# Maximum shift of a host atom, density of states near the Fermi level and outward shift of the neighbours of point defects in crystals that contain germanium

To get a feel for how such data can be read, we start from a table of 8 point defects in crystals that contain germanium. Their maximum shift of a host atom, density of states near the Fermi level and outward shift of the neighbours were calculated with LDA in CP2K.

```
crystal   crystal structure                                                defect  max. shift of a host atom (Å)  DOS within 0.4 eV of the Fermi level (states/eV per atom)  mean outward shift of neighbours (Å)
SiGeSn                 P3m1  Si vacancy (next to 3 Si and 1 Sn), cell of 23 atoms                           1.97                                                       0.27                                  −0.5
SnGeSiC                P3m1                   Sn-on-Ge antisite, cell of 36 atoms                           0.13                                                       0.08                                   0.1
Si3Ge4Sn               P3m1            Si vacancy (site 1 of 3), cell of 31 atoms                           0.45                                                       0.16                                  −0.1
Ge3Sn                  P3m1     Sn-on-Ge antisite (site 5 of 6), cell of 32 atoms                           0.12                                                       0.15                                   0.1
Ge2Sn                 P-3m1                          Sn vacancy, cell of 23 atoms                           0.47                                                       0.27                                  −0.3
Si4Ge3Sn               P3m1  Si vacancy (next to 1 Ge and 3 Si), cell of 31 atoms                           2.13                                                       0.17                                  −0.6
Si2GeC                P-4m2                   Si-on-Ge antisite, cell of 32 atoms                           0.03                                                       0.16                                   0.0
GeSn                   P3m1            Sn vacancy (site 1 of 3), cell of 23 atoms                           0.52                                                       0.21                                  −0.2
```

The density of states near the Fermi level and the outward shift of the neighbours generally move in opposite directions here: where the density of states near the Fermi level is higher, the outward shift of the neighbours is usually smaller. We should not expect the rule to hold for every pair. For the Sn vacancy in Ge2Sn and the Si vacancy in Si4Ge3Sn, the density of states near the Fermi level values are 0.27 states/eV per atom and 0.17 states/eV per atom, so the Sn vacancy in Ge2Sn has the higher one, but the outward shift of the neighbours values are −0.3 Å and −0.6 Å, and the outward shift of the neighbours of the Sn vacancy in Ge2Sn is larger.